# Calculated volume per atom and formation energy for a set of crystals of three elements

The table lists volume per atom and formation energy for 10 crystals of three elements, calculated at the PBE level with VASP. The column of mean atomic mass follows directly from each formula.

```
crystal     structure  volume per atom (Å³)  formation energy (eV/atom)  mean atomic mass (u)
CoNi2P3        Cmc2_1                 12.20                      -0.494                    45
Hf6TiC7          R-3m                 12.22                      -0.977                    86
Pr3Co11B4      P6/mmm                 12.41                      -0.253                    62
Al6CoPt5         Cmmm                 14.34                      -0.866                   100
Ti2CuAg          P4mm                 15.83                      -0.078                    67
Mg16Sc6Co7      Fm-3m                 18.36                       0.049                    37
TaNb3P4          P3m1                 19.62                      -0.185                    73
Pd2TeSe         P-6m2                 20.44                      -0.300                   105
NdMg5Cr4        P-3m1                 22.97                       0.522                    47
Si4GeSn3         Fmm2                 26.13                       0.133                    68
```

- Formation energy and volume per atom tend to increase together across the table.
- Counter to this, the volume per atom of Ti2CuAg (15.83 Å³) is smaller than that of Pd2TeSe (20.44 Å³), although Ti2CuAg has the higher formation energy (-0.078 eV/atom against -0.300 eV/atom).
- Si4GeSn3 has the largest volume per atom (26.13 Å³), CoNi2P3 the smallest (12.20 Å³).
- The mean volume per atom is 14.33 Å³ for the 4 crystals that contain cobalt and 19.54 Å³ for all others.